Computed band gaps for crystals that contain caesium

This table holds calculated band gaps for 12 crystals that contain caesium, obtained with HSE06 in VASP. Structural relaxation had been done separately, with r2SCAN. Unlike the other columns, the mean atomic mass was fixed by the formula alone.

| crystal | mean atomic mass (u) | band gap (eV) |
|---|---|---|
| Cs2CoF6 (Fm-3m) | 48.7 | 2.1 |
| Cs2TeCl6 (Fm-3m) | 67.3 | 3.5 |
| CsRbAgBiCl6 (F-43m) | 74.8 | 2.8 |
| CsAg2Cl3 (Cmcm) | 75.8 | 3.8 |
| Cs2AuSbCl6 (Fm-3m) | 79.7 | 1.0 |
| CsNa2Bi (Heusler) | 97.0 | 0.5 |
| CsAu2Cl3 (Cmcm) | 105.5 | 3.2 |
| Cs2CdPbBr6 (P4/mmm) | 106.5 | 1.5 |
| Cs2Cd2I5Br (I4/mmm) | 120.5 | 0.7 |
| Cs2NaBiI6 (I4/mmm) | 125.9 | 3.1 |
| Cs2PdI6 (I4/mmm) | 126.0 | 1.4 |
| CsPbI3 (Pnma) | 144.2 | 3.2 |

Across the table, the band gap gave no clear indication of the mean atomic mass.